The band gaps in this table were calculated for 11 crystals of four elements with PBE. The calculations were run in PySCF. All structures used here had first been relaxed with PBEsol. The mean atomic mass follows from the formula, so it is not a calculated result. Some of the crystals here exist only on paper, and calculations of this kind cannot show whether all of them can be made.

```
crystal      structure  band gap (eV)  mean atomic mass (u)
RuWCN            P-6m2           0.00                    78
SnPbBi2O6          R32           0.86                    84
ZrHfSi2Ge2        F222           0.00                    79
Al2SnPbO6          R32           0.00                    48
CsSnI2Br        P4/mmm           0.15                   117
CsRbPtI6         F-43m           0.29                   131
CsSnBrCl2       P4/mmm           0.26                    80
Pr2CN2O2         P-3m1           0.00                    51
Sr2TiSnO6         I4/m           3.00                    44
Cs2SnPbI6         P4/m           0.56                   135
ZrHf3Si4Ge4       C222           0.00                    86
```

For the 4 crystals in the table that contain oxygen, the mean band gap comes to 0.96 eV. The remaining crystals have a mean of 0.18 eV. No clear connection between the band gap and the mean atomic mass can be seen among these crystals.